# Crystals that contain lithium: longitudinal speed of sound, entropy at 298 K, density and shear modulus

For 16 crystals that contain lithium, longitudinal speed of sound, entropy at 298 K, density and shear modulus as calculated with PBEsol using VASP.

| crystal | structure | longitudinal speed of sound (km/s) | entropy at 298 K (J/(K·mol of atoms)) | density (g/cm³) | shear modulus (GPa) |
|---|---|---|---|---|---|
| Li4Al4Si3Ge | P-43m | 7.579 | 21.32 | 2.4 | 53.0 |
| LiNbO3 | R3c | 6.639 | 17.46 | 4.7 | 67.2 |
| LiCo2Ge | Heusler | 6.363 | 23.23 | 7.8 | 105.3 |
| Li4Zn4PN3 | P-43m | 6.294 | 21.33 | 4.6 | 58.8 |
| LiTaO3 | R3c | 5.824 | 18.36 | 7.4 | 91.3 |
| SrLiP | P6_3/mmc | 5.579 | 29.17 | 3.2 | 39.3 |
| BaSrLi2P2 | Imm2 | 5.005 | 31.14 | 3.6 | 33.9 |
| Li2AlAg | F-43m | 4.859 | 26.96 | 4.1 | 30.7 |
| K4Li4SeS3 | I4mm | 4.834 | 30.28 | 2.3 | 18.3 |
| Ba3SrLi4P4 | C2/m | 4.806 | 32.02 | 3.8 | 32.4 |
| LiScPd2 | P4/mmm | 4.788 | 31.20 | 7.3 | 43.5 |
| LiAlAg2 | Heusler | 4.466 | 33.19 | 6.8 | 37.5 |
| LiMgPtSn | F-43m | 4.272 | 32.91 | 8.7 | 45.6 |
| Li9BiSb2 | Immm | 4.075 | 28.18 | 4.1 | 26.3 |
| LiIn2Pd | Heusler | 3.894 | 37.78 | 8.2 | 31.9 |
| SrLi | CsCl type | 3.280 | 41.36 | 2.1 | 7.6 |

Entropy at 298 K tends to fall as longitudinal speed of sound rises in this table. Against the trend, Ba3SrLi4P4 has a higher longitudinal speed of sound than Li9BiSb2, 4.806 km/s against 4.075 km/s, while its entropy at 298 K of 32.02 J/(K·mol of atoms) is higher than the 28.18 J/(K·mol of atoms) of Li9BiSb2. LiCo2Ge and LiTaO3 are a further exception: LiCo2Ge has the higher longitudinal speed of sound (6.363 km/s against 5.824 km/s), yet its entropy at 298 K is higher (23.23 J/(K·mol of atoms) against 18.36 J/(K·mol of atoms)). Entropy at 298 K is highest for SrLi (41.36 J/(K·mol of atoms)) and lowest for LiNbO3 (17.46 J/(K·mol of atoms)).